# The calculated effective electron mass, band gap and formation energy of a set of crystals that contain oxygen

Using PBEsol in VASP, we calculated the effective electron mass, band gap and formation energy of 17 crystals that contain oxygen, and the results are collected in the table below.

```
crystal             electron mass (mₑ)  band gap (eV)  formation energy (eV/atom)
MgZn3Cd2O6 (P31m)                0.133            0.6                       -1.51
KNaGa2O4 (P-1)                   0.303            3.0                       -1.83
MgSn3O4 (P2_1/m)                 0.347            0.4                       -1.63
ZrSnPb2O6 (R3m)                  0.348            3.0                       -2.09
LuGaO3 (R-3c)                    0.370            3.8                       -2.70
NbCu3S2O2 (Cmm2)                 0.427            1.2                       -0.83
Sr3CaAl6O13 (R3m)                0.449            3.5                       -3.08
Ba3ZrHf2O9 (P-3m1)               0.462            3.4                       -3.46
Si2SnO6 (C2)                     0.565            3.3                       -2.37
SrY2B2O7 (R32)                   0.573            3.9                       -3.01
Li5AgSO2 (P4/mmm)                0.750            2.5                       -1.41
Ag2CO3 (P2_1/m)                  0.782            0.5                       -0.78
LaYSc2O6 (P-3m1)                 0.939            3.2                       -3.59
Ti3SiO8 (P3m1)                   1.257            3.4                       -2.99
LaScTa2O8 (Cm)                   1.520            3.3                       -3.23
NaLiSc2Hf4O12 (Pm)               1.617            4.1                       -3.36
TiMnNi2O6 (R3)                   2.116            0.7                       -1.79
```

No crystal in the table has a band gap above that of NaLiSc2Hf4O12, which comes to 4.1 eV, and none falls below that of MgSn3O4, at 0.4 eV. A higher formation energy tends to go with a smaller band gap in this table. One pair that breaks the pattern is LuGaO3 and LaYSc2O6. Although LuGaO3 has a higher formation energy (-2.70 eV/atom, compared with -3.59 eV/atom for LaYSc2O6), its band gap is larger (3.8 eV, compared with 3.2 eV).

Band gaps calculated with PBEsol are usually smaller than measured ones.